Results for crystals of space group Pmn2_1: Debye temperature, Poisson's ratio and minimum optical phonon frequency

Calculations with PET-OMat-S in UPET gave the Debye temperature, Poisson's ratio and minimum optical phonon frequency of 18 crystals of space group Pmn2_1, which are listed in the table.

| crystal | elastic Debye temperature (K) | Poisson's ratio | min. optical phonon at Γ (cm⁻¹) |
|---|---|---|---|
| In2SeS | 174.55 | 0.1991 | 35.3 |
| SrCaH4 | 459.43 | 0.2044 | 93.8 |
| FeTeSe | 386.04 | 0.2314 | 113.1 |
| BaCaH4 | 327.24 | 0.2433 | 60.6 |
| GaAlSb2 | 259.41 | 0.2448 | 44.1 |
| TiMoSi2 | 546.95 | 0.2703 | 166.0 |
| Li2MnAlO4 | 557.50 | 0.2769 | 149.0 |
| ZrGeO4 | 634.57 | 0.2781 | 106.8 |
| Ti2NiPtSi2 | 458.51 | 0.2850 | 92.3 |
| ZrNiSi2 | 448.51 | 0.3012 | 105.4 |
| NiRuGe2 | 382.87 | 0.3082 | 95.8 |
| ScTaRu2Si2 | 415.28 | 0.3104 | 91.5 |
| ZrCoSi2 | 461.51 | 0.3107 | 123.8 |
| ScAlAsP | 321.11 | 0.3304 | 52.4 |
| MgAg2SiS4 | 263.78 | 0.3516 | 36.4 |
| InNiPdSb | 229.97 | 0.3517 | 52.6 |
| HfVO4 | 393.60 | 0.3563 | 43.3 |
| NiPtGe | 197.06 | 0.4213 | 43.3 |

Where the Debye temperature was higher, the minimum optical phonon frequency was usually higher too. An exception appeared between SrCaH4 and FeTeSe. The Debye temperature was 459.43 K for SrCaH4 and 386.04 K for FeTeSe, but the minimum optical phonon frequency was 93.8 cm⁻¹ and 113.1 cm⁻¹, so the minimum optical phonon frequency of SrCaH4 was lower.

TiMoSi2 had the highest minimum optical phonon frequency, at 166.0 cm⁻¹, and In2SeS the lowest, at 35.3 cm⁻¹. FeTeSe and HfVO4 had nearly the same Debye temperature (386.04 K and 393.60 K) but clearly different minimum optical phonon frequencies (113.1 cm⁻¹ and 43.3 cm⁻¹).